Maximum atomic spin moment and maximum gap near the Fermi level for a set of point defects in crystals that contain zirconium

Calculated with HSE06 in the unnamed code, the maximum atomic spin moment and maximum gap near the Fermi level of 9 point defects in crystals that contain zirconium are summarized in the following table. Each structure had been relaxed with r2SCAN before the present calculations.

| crystal | crystal structure | defect | max. spin moment of an atom (μB) | max. gap near the Fermi level (eV) |
|---|---|---|---|---|
| Zr3Hf3N4O6 | Cm | Zr vacancy (site 3 of 3), cell of 31 atoms | 1.16 | 1.7 |
| ZrHf2TiO8 | I-4 | Ti vacancy, cell of 47 atoms | 0.78 | 2.2 |
| ZrO2 | Pca2_1 | 25% Ca | 0.67 | 3.0 |
| Ba4Zr3SnO12 | P4/mmm | Zr vacancy (site 1 of 2), cell of 39 atoms | 0.64 | 2.3 |
| Ba2ZrO4 | I4/mmm | Cs-doped, cell of 35 atoms | 0.49 | 4.2 |
| Ba4Zr3O10 | I4/mmm | Cs-doped, cell of 34 atoms | 0.47 | 3.8 |
| ZrHfTi2O8 | Cm | Al-doped, cell of 36 atoms | 0.28 | 3.3 |
| SrZrO3 | Pnma | In-doped, cell of 40 atoms | 0.14 | 4.9 |
| ZrSiO4 | I4_1/a | In-doped, cell of 60 atoms | 0.12 | 5.6 |

At 5.6 eV, the maximum gap near the Fermi level of In-doped ZrSiO4 is the largest in the table. That of the Zr vacancy in Zr3Hf3N4O6, 1.7 eV, is the smallest. A larger maximum gap near the Fermi level mostly goes together with a smaller maximum atomic spin moment.

Exceptions do occur. Cs-doped Ba2ZrO4 has a larger maximum gap near the Fermi level than Al-doped ZrHfTi2O8 (4.2 eV against 3.3 eV), yet its maximum atomic spin moment is larger (0.49 μB against 0.28 μB). The 3 crystals that contain hafnium have a mean maximum gap near the Fermi level of 2.4 eV, compared with 4.0 eV for the rest.